## Crystals of space group C2/m: calculated volume per atom, density and formation energy

Calculations with PET-OMat-S in UPET yielded the volume per atom, density and formation energy of 13 crystals of space group C2/m, which are listed below. The mean atomic mass is not a calculated quantity but follows directly from the chemical formula.

| crystal | volume per atom (Å³) | density (g/cm³) | mean atomic mass (u) | formation energy (eV/atom) |
|---|---|---|---|---|
| AgPTe3 | 29.72 | 5.8 | 104.3 | 0.081 |
| Fe3Ni | 11.53 | 8.1 | 56.6 | 0.050 |
| MnCoPd2 | 14.05 | 9.7 | 81.7 | −0.008 |
| FeSe4 | 20.14 | 6.1 | 74.3 | −0.121 |
| Al3Co2Cu | 12.73 | 5.7 | 43.7 | −0.220 |
| Sn4TeSeS2 | 27.51 | 5.6 | 93.2 | −0.380 |
| AlGa2N3 | 9.33 | 6.2 | 34.7 | −0.430 |
| Hf6TaB7 | 13.77 | 11.4 | 94.8 | −0.451 |
| Ti4Si3Ge | 15.06 | 4.8 | 43.5 | −0.516 |
| SnPb5Se6 | 29.67 | 7.6 | 135.7 | −0.545 |
| ZrVCo4Si4 | 13.03 | 6.2 | 49.0 | −0.580 |
| TiTa3C4 | 11.00 | 12.0 | 79.8 | −0.743 |
| Sc7GaN8 | 11.35 | 4.5 | 31.0 | −1.712 |

- The volume per atom is largest for AgPTe3 (29.72 Å³) and smallest for AlGa2N3 (9.33 Å³).
- The data suggest that the volume per atom is generally larger in crystals whose mean atomic mass is higher.
- One departure from the trend involves TiTa3C4 and Ti4Si3Ge: TiTa3C4 has the higher mean atomic mass of the two (79.8 u versus 43.5 u) but the smaller volume per atom (11.00 Å³ versus 15.06 Å³).
- Hf6TaB7 and FeSe4 likewise do not follow the tendency. With 94.8 u, the mean atomic mass of Hf6TaB7 is higher than the 74.3 u of FeSe4, but its volume per atom (13.77 Å³) is smaller than that of FeSe4 (20.14 Å³).
- For the 3 crystals that contain selenium, the mean volume per atom amounts to 25.77 Å³. The remaining crystals average 14.16 Å³.
- A similar mean atomic mass does not imply a similar volume per atom, as Sn4TeSeS2 (93.2 u, 27.51 Å³) and Hf6TaB7 (94.8 u, 13.77 Å³) show.